Transverse speed of sound, mean nearest-neighbour distance and Young's modulus of crystals that contain phosphorus

For 11 crystals that contain phosphorus, the transverse speed of sound, mean nearest-neighbour distance and Young's modulus listed here come from calculations with PBE, carried out in GPAW 26.7.0.

```
crystal           transverse speed of sound (km/s)  mean nearest-neighbour distance (Å)  Young's modulus (GPa)
ZnGeP2 (I-42d)                                3.47                                2.368                    120
LiPSe2 (Cc)                                   1.93                                2.401                     34
Sc2PI3 (P4/mmm)                               2.43                                2.833                     68
LuScP2O8 (I-4m2)                              3.76                                1.676                    182
GaB2P3 (P3m1)                                 4.91                                2.035                    202
Al4SbAsP2 (Pmm2)                              3.51                                2.454                    100
AlIn3P4 (P-43m)                               2.90                                2.470                     89
LiPSe2 (C2/m)                                 1.84                                2.409                     31
Al4AsP3 (Pm)                                  3.99                                2.357                    103
Ga3SbP2 (I-4m2)                               2.97                                2.468                    100
InP (WC type)                                 1.99                                2.805                     58
```

LiPSe2 (C2/m) has the lowest transverse speed of sound in the table (1.84 km/s), and GaB2P3 the highest (4.91 km/s). There is a general trend linking the two properties. Crystals whose transverse speed of sound is higher mostly have a Young's modulus that is higher too. Not every crystal follows suit. Although Al4SbAsP2 exceeds ZnGeP2 in transverse speed of sound, with 3.51 km/s against 3.47 km/s, its Young's modulus of 100 GPa is lower than that of ZnGeP2, which is 120 GPa.